Values of minimum optical phonon frequency, Poisson's ratio and mean nearest-neighbour distance are given for 15 crystals of space group C2/c. All were obtained from SevenNet-l3i5 calculations performed with SevenNet 0.13.0.

```
crystal	min. optical phonon at Γ (cm⁻¹)	Poisson's ratio	mean nearest-neighbour distance (Å)
MgTeH2O5	54.5	0.26	1.5715
LuTiSi2O7	67.6	0.36	1.7263
CaCdSi2O6	74.3	0.31	1.7613
Ga2Ge2O7	83.1	0.28	1.7762
MgZnGe2O6	86.0	0.24	1.8180
CdCoO3	45.7	0.43	1.9093
Co5B2	103.5	0.35	2.0156
Fe5B2	104.5	0.31	2.0600
Ca2In2O5	-177.3	0.31	2.1708
PtP2	83.6	0.32	2.2573
GdNbS4	64.1	0.33	2.4477
Sr3Si2P4	59.1	0.27	2.5200
GdNbSe4	52.7	0.36	2.5936
In2CuSn2	31.5	0.42	2.7853
Sr3Si2Sb4	29.5	0.30	2.7951
```

The highest and lowest values of the Poisson's ratio are those of CdCoO3 (0.43) and MgZnGe2O6 (0.24). For these crystals, the Poisson's ratio and the mean nearest-neighbour distance appear unrelated.

A negative entry in the phonon table represents an imaginary frequency, and the structure in this form is therefore not stable.